Densities of states near the Fermi level of crystals that contain indium

The densities of states near the Fermi level were calculated for 12 crystals that contain indium. The method is PBE. The program is GPAW. Before these calculations, the structures were relaxed with PBEsol. The mean atomic mass is not a calculated result. It follows from the formula.

| crystal | structure | mean atomic mass (u) | DOS within 0.2 eV of the Fermi level (states/eV per atom) |
|---|---|---|---|
| GaIn3Bi4 | P-43m | 156.3 | 0.09 |
| In3AsPN | P3m1 | 77.4 | 0.12 |
| Ga2InAs2N | P3m1 | 69.7 | 0.13 |
| InAgSe2 | P4/nmm | 95.2 | 0.29 |
| In2Ag2SnSb | P-4m2 | 114.3 | 0.37 |
| LiGa3In3Bi | P4mm | 96.2 | 0.42 |
| LiIn7 | P-6m2 | 101.3 | 0.42 |
| InPt2Bi | Pmn2_1 | 178.5 | 0.49 |
| Hf2In3Au3 | Amm2 | 161.5 | 0.49 |
| In2O | Pn-3m | 81.9 | 0.49 |
| GaIn2W2C | Amm2 | 113.2 | 0.50 |
| Ti2InN | P6_3/mmc | 56.1 | 0.56 |

There is no clear link between the density of states near the Fermi level and the mean atomic mass here.